## Table of minimum direct gaps: crystals of space group R3m

Calculated values of minimum direct gaps follow for 9 crystals of space group R3m. Method: RPBE. Program: Quantum ESPRESSO. The structures had been relaxed beforehand with PBE. Mean atomic mass is taken from the formula rather than calculated.

```
crystal      minimum direct gap (eV)  mean atomic mass (u)
Al2SbAs                          0.4                    63
Al2Ga5As5P2                      0.8                    60
Ga3InP4                          1.0                    56
InGaZnO4                         1.3                    45
HfSiC2                           1.3                    58
TiSiC2                           1.4                    25
Al5As3P2                         2.1                    42
Al2AsP                           2.2                    40
KNbO3                            3.4                    36
```

As a rule, though with exceptions, a crystal with a larger minimum direct gap here has a lower mean atomic mass. Al2AsP and TiSiC2 are an exception. The minimum direct gap of Al2AsP, 2.2 eV, exceeds that of TiSiC2, 1.4 eV, yet the mean atomic mass of Al2AsP is higher: 40 u against 25 u.